### Crystals that contain oxygen: mean nearest-neighbour distance and band gap

We ran PBE calculations in VASP 6.6.1 for 7 crystals that contain oxygen. The table shows the resulting mean nearest-neighbour distance and band gap.

```
crystal	structure	mean nearest-neighbour distance (Å)	band gap (eV)
NaLaZr2O6	Amm2	2.137	3.47
CsLuS2O8	C2/m	1.690	5.59
Zr3HfO8	Amm2	2.074	4.12
MgAl2O4	Pnma	1.871	4.69
BaSr2Zr3O9	P-3m1	2.258	3.25
LuGaAg2O4	P-1	2.076	1.15
Ca3ZnO4	R-3m	2.339	3.00
```

The largest band gap in the table belongs to CsLuS2O8, at 5.59 eV. The smallest belongs to LuGaAg2O4, at 1.15 eV. The mean nearest-neighbour distance and the band gap tend to move in opposite directions. BaSr2Zr3O9 breaks the pattern when set beside LuGaAg2O4. Its mean nearest-neighbour distance is larger (2.258 Å against 2.076 Å). Its band gap, however, is larger (3.25 eV against 1.15 eV). Zr3HfO8 has a mean nearest-neighbour distance of 2.074 Å and LuGaAg2O4 one of 2.076 Å. Their band gap values, 4.12 eV and 1.15 eV, lie well apart.

Measured band gaps are usually larger than those from PBE.